## A comparison of density of states near the Fermi level and work function in films that contain gold

The table below lists the density of states near the Fermi level and work function of 14 films that contain gold, calculated with LDA in SIESTA. Structural relaxation was carried out beforehand with a different method, PBEsol.

| crystal | crystal structure | film | DOS within 0.2 eV of the Fermi level (states/eV per atom) | work function (eV) |
|---|---|---|---|---|
| CuAuTe(010) | Cmcm | 17.7 Å | 0.23 | 4.375 |
| CuAu2(001) | C2/c | 11.4 Å | 0.30 | 5.508 |
| MnAu4(110) | I4/m | 4.5 Å | 0.32 | 5.130 |
| GaAu(001) | – | 13 Å, Ga at the surface | 0.34 | 4.439 |
| AlGa3Au4(001) | – | 13 Å, Al at the surface | 0.34 | 4.350 |
| CuAuSn2(001) | Pnnm | 8.6 Å | 0.36 | 4.581 |
| AuGe2SbTe5(11-20) | P3m1 | 6.4 Å | 0.36 | 4.700 |
| In4AuPdSb4(010) | C222 | 17.7 Å | 0.44 | 4.287 |
| AuSn2(100) | Pbca | 6.9 Å | 0.46 | 4.260 |
| Mn2Au5(100) | C2/m | 9.0 Å | 0.47 | 4.880 |
| MnZn2Au(110) | P4/mmm | 3.9 Å | 0.65 | 4.569 |
| InNi2AuBi(11-20) | P3m1 | 4.4 Å | 0.67 | 4.571 |
| AgAuPt2(010) | C2/m | 8.4 Å | 0.76 | 5.175 |
| NiAgAu(0001) | – | 14 Å, Ni at the surface | 1.31 | 4.692 |

For the crystals listed, work function and density of states near the Fermi level appear to be unrelated, at least in any clear way.